Below are 11 crystals that contain titanium. For each, density, volume per atom, formation energy and density of states near the Fermi level were calculated with PBEsol, using VASP.

```
crystal      structure  density (g/cm³)  volume per atom (Å³)  formation energy (eV/atom)  DOS within 0.2 eV of the Fermi level (states/eV per atom)
HfTiNb2N4         Pmm2             9.30                10.447                       -1.60                                                      0.423
Ti2Si3Sn2C3       P3m1             4.96                15.171                        0.31                                                      0.560
ZrHfTi2N4         Pmmm             8.27                10.579                       -1.91                                                      0.398
TiCo2Ag           Pmm2             8.65                13.125                        0.13                                                      0.938
Ca3TiAs2C        P-6m2             3.51                22.321                       -0.39                                                      0.566
TiAlAgIr         F-43m            10.39                14.982                       -0.51                                                      0.854
TiW6              C2/m            17.45                15.643                       -0.07                                                      0.483
Ti2TaWN4          P3m1            10.77                 9.951                       -1.32                                                      0.400
TiAlSb2O6         Pmm2             5.68                12.111                       -2.11                                                      0.199
Ti4Ge3C             Pm             5.29                16.547                       -0.26                                                      0.531
Ti3N2             R-3c             5.22                10.917                       -1.66                                                      0.422
```

A higher density of states near the Fermi level mostly goes with a higher formation energy. TiAlAgIr and TiW6 break the trend. The density of states near the Fermi level is higher for TiAlAgIr (0.854 states/eV per atom) than for TiW6 (0.483 states/eV per atom). The formation energy is lower for TiAlAgIr (-0.51 eV/atom) than for TiW6 (-0.07 eV/atom).